For 9 point defects in crystals that contain oxygen, maximum gap near the Fermi level and maximum atomic spin moment were calculated with LDA using VASP. The results are listed below. Geometries come from an earlier relaxation with r2SCAN.

| crystal | crystal structure | defect | max. gap near the Fermi level (eV) | max. spin moment of an atom (μB) |
|---|---|---|---|---|
| BiFeO3 | R3c | Au-doped, cell of 40 atoms | 0.4 | 3.511 |
| SnO2 | P4_2/mnm | Cr-doped, cell of 24 atoms | 0.6 | 1.947 |
| KTaO3 | cubic perovskite | Ta vacancy, cell of 39 atoms | 1.6 | 0.475 |
| PbSb2S3O3 | Cm | Sb vacancy, cell of 26 atoms | 0.7 | 0.248 |
| La2MgGeO6 | R-3 | Bi-doped, cell of 70 atoms | 2.1 | 0.208 |
| Ta2O5 | Cmmm | Pd-doped, cell of 28 atoms | 0.9 | 0.198 |
| BPO4 | I-4 | P vacancy, cell of 29 atoms | 4.6 | 0.191 |
| ScTaO4 | P2/c | 25% Hf | 4.0 | 0.105 |
| Cs3NbO8 | I-42m | Cs vacancy (12-fold site), cell of 47 atoms | 2.7 | 0.090 |

At the top of the maximum atomic spin moment range is Au-doped BiFeO3 with 3.511 μB. At the bottom is the Cs vacancy in Cs3NbO8 with 0.090 μB. Crystals with a larger maximum atomic spin moment mostly have a smaller maximum gap near the Fermi level. Compare the P vacancy in BPO4 and the Cs vacancy in Cs3NbO8: the P vacancy in BPO4 has the larger maximum atomic spin moment (0.191 μB, 0.090 μB), yet its maximum gap near the Fermi level of 4.6 eV is larger than that of the Cs vacancy in Cs3NbO8, 2.7 eV.